**Computed shear modulus, Debye temperature, mean nearest-neighbour distance and Poisson's ratio for crystals of space group C222**

Here we look at 9 crystals of space group C222. For each one, PBE calculations in the unnamed plane-wave code gave the shear modulus, Debye temperature, mean nearest-neighbour distance and Poisson's ratio shown in the table.

```
crystal     shear modulus (GPa)  elastic Debye temperature (K)  mean nearest-neighbour distance (Å)  Poisson's ratio
AlGa4InAs6                   37                          312.4                               2.5014            0.242
WMo2Sn6                      70                          321.9                               2.9150            0.265
W2MoSn6                      68                          306.4                               2.9167            0.274
In6AsP5                      30                          279.8                               2.5890            0.277
Cd6TeSeS4                    16                          197.4                               2.6098            0.350
TiSn3O8                      49                          420.3                               2.0197            0.355
Ti3SnO8                      48                          482.4                               1.9538            0.371
Zr3TiO8                      42                          429.5                               2.0248            0.388
Zr3HfO8                      42                          378.8                               2.0793            0.389
```

- Where the Debye temperature is higher, the mean nearest-neighbour distance is usually smaller.
- An exception is WMo2Sn6: its Debye temperature is higher than that of In6AsP5 (321.9 K against 279.8 K), yet its mean nearest-neighbour distance is larger (2.9150 Å against 2.5890 Å).
- W2MoSn6 has the largest mean nearest-neighbour distance, 2.9167 Å, and Ti3SnO8 the smallest, 1.9538 Å.